Substitution energy and distance to the site's neighbours of indium-doped crystals

For 11 indium-doped crystals I give here the substitution energy and distance to the site's neighbours. The values come from my own calculations with SevenNet-0+D3(BJ), run in SevenNet.

```
crystal,crystal structure,defect,substitution energy (eV),mean distance to neighbours (Å)
CdCl2,R-3m,"In-doped, cell of 36 atoms",-0.16,2.5741
Zn5CdTe5S,P3m1,"In-doped, cell of 48 atoms",0.00,2.7961
ZnCd5Se6,R3,"In-doped, cell of 24 atoms",0.07,2.6603
ZrSnS4,P3m1,"In-doped, cell of 24 atoms",0.18,2.6162
TiSnS4,P3m1,"In-doped, cell of 24 atoms",0.29,2.5859
Zn2HgSn3P6,P-4m2,"In-doped, cell of 24 atoms",0.31,2.5519
SiGe4Sn,P3m1,"In-doped, cell of 36 atoms",0.37,2.6034
MgZnO2,P-4m2,"In-doped, cell of 32 atoms",0.74,2.1230
Si2GeN4,Cc,"In-doped, cell of 28 atoms",2.57,2.0894
Si3Ge3N8,Cc,"In-doped, cell of 28 atoms",2.83,2.0724
TiO2,I4_1/amd,"In-doped, +2.4% biaxial strain in the (001) plane, cell of 24 atoms",5.21,2.0346
```

No crystal here exceeds the distance to the site's neighbours of In-doped Zn5CdTe5S, which is 2.7961 Å, and none falls below that of In-doped TiO2, which is 2.0346 Å. Where one crystal has a larger distance to the site's neighbours than another, its substitution energy is usually lower. In-doped ZrSnS4 has a larger distance to the site's neighbours than In-doped CdCl2 (2.6162 Å against 2.5741 Å), yet its substitution energy is higher: 0.18 eV against -0.16 eV. Among the crystals that contain cadmium, 3 in all, the distance to the site's neighbours averages 2.6768 Å. The remaining crystals average 2.3346 Å.